A table of band gap and effective hole mass for crystals that contain aluminium

We calculated the band gap and effective hole mass for 8 crystals that contain aluminium and collected the results in the table below. The method was PBEsol, and the program was PySCF 2.15.1. As a first step, done beforehand, the crystal structures had been relaxed with PBE.

```
crystal,structure,band gap (eV),hole mass (mₑ)
Sc2Al3In3N8,Cmm2,1.50,0.78
YAlO3,cubic perovskite,2.77,0.73
Al4SbAsP2,Pmm2,0.45,0.35
Al4SbAs2P,Pm,0.64,0.35
Al4AsP3,P-43m,1.24,0.30
Al4SbAsP2,Amm2,0.42,0.25
Al4As3P,P-43m,1.32,0.25
Al2SbAs,R3m,0.34,0.17
```

The largest effective hole mass in the table belonged to Sc2Al3In3N8, with 0.78 mₑ, and the smallest to Al2SbAs, with 0.17 mₑ. When we sorted the crystals by band gap, the effective hole mass mostly rose along with it: where the band gap was larger, the effective hole mass was usually larger too. Not all crystals followed this. Compared with Al4SbAsP2 (Pmm2), Al4As3P had a larger band gap, 1.32 eV against 0.45 eV, and still a smaller effective hole mass, 0.25 mₑ against 0.35 mₑ. The 5 crystals that contain phosphorus had a mean effective hole mass of 0.30 mₑ. For the other crystals the mean was 0.56 mₑ.

A calculation of this kind could not tell us whether all of these crystals can be made. Several of them exist only on paper.